# A table of shear modulus, longitudinal speed of sound and Poisson's ratio for crystals of space group R-3

Calculations with PET-OMAD-S in UPET supply the shear modulus, longitudinal speed of sound and Poisson's ratio of 12 crystals of space group R-3, which the following table sets side by side.

```
crystal     shear modulus (GPa)  longitudinal speed of sound (km/s)  Poisson's ratio
LiAsF6                       16                                3.36             0.14
CuAg4AuSn6                   17                                3.28             0.39
LiW6Se8                      25                                3.04             0.30
MgTiS3                       31                                6.29             0.32
KSbO3                        32                                4.97             0.29
CaCdC2O6                     33                                5.89             0.34
CaZnC2O6                     38                                6.49             0.33
CdTiO3                       49                                6.22             0.36
TiZnO3                       54                                6.99             0.37
Mg6WSeO12                    75                                7.13             0.27
MoTe3O12                     83                                6.26             0.18
Li2TaAsO6                   107                                7.00             0.23
```

Li2TaAsO6 has the highest shear modulus in the table, 107 GPa, while LiAsF6 has the lowest, 16 GPa. Where the shear modulus is higher, the longitudinal speed of sound tends to be higher too. Compare LiW6Se8 with LiAsF6. The shear modulus is higher for LiW6Se8, 25 GPa against 16 GPa, and still the longitudinal speed of sound of LiW6Se8 is lower: 3.04 km/s against 3.36 km/s. CaCdC2O6 likewise defies the tendency when set against MgTiS3. Its shear modulus reaches 33 GPa, while MgTiS3 stops at 31 GPa. Yet the longitudinal speed of sound of CaCdC2O6, 5.89 km/s, is lower than that of MgTiS3, 6.29 km/s. The mean shear modulus reaches 59 GPa in the 8 crystals that contain oxygen and 22 GPa in the remaining crystals.